Collected here are 13 crystals of space group I-42d together with their elastic constant C12 and Poisson's ratio, as calculated in UPET with PET-OMAD-S.

| crystal | C12 (GPa) | Poisson's ratio |
|---|---|---|
| CO2 | -28 | 0.16 |
| LiGaTe2 | 19 | 0.32 |
| LiGaSe2 | 24 | 0.31 |
| CdBi2S4 | 29 | 0.32 |
| LiGaS2 | 29 | 0.29 |
| LiBS2 | 33 | 0.26 |
| Mg2TeSe | 34 | 0.37 |
| CdCN2 | 37 | 0.40 |
| GaAlAs2 | 49 | 0.26 |
| Al2AsP | 58 | 0.28 |
| AlCuSe2 | 58 | 0.33 |
| ZnGeP2 | 60 | 0.25 |
| GaInN2 | 123 | 0.30 |

The elastic constant C12 ranges from -28 GPa for CO2 up to 123 GPa for GaInN2. For these crystals, there is no evident connection between the elastic constant C12 and the Poisson's ratio. The elastic constant C12 falls step by step along LiGaS2 29 GPa, LiGaSe2 24 GPa, LiGaTe2 19 GPa, where one element is replaced by the next one down its group.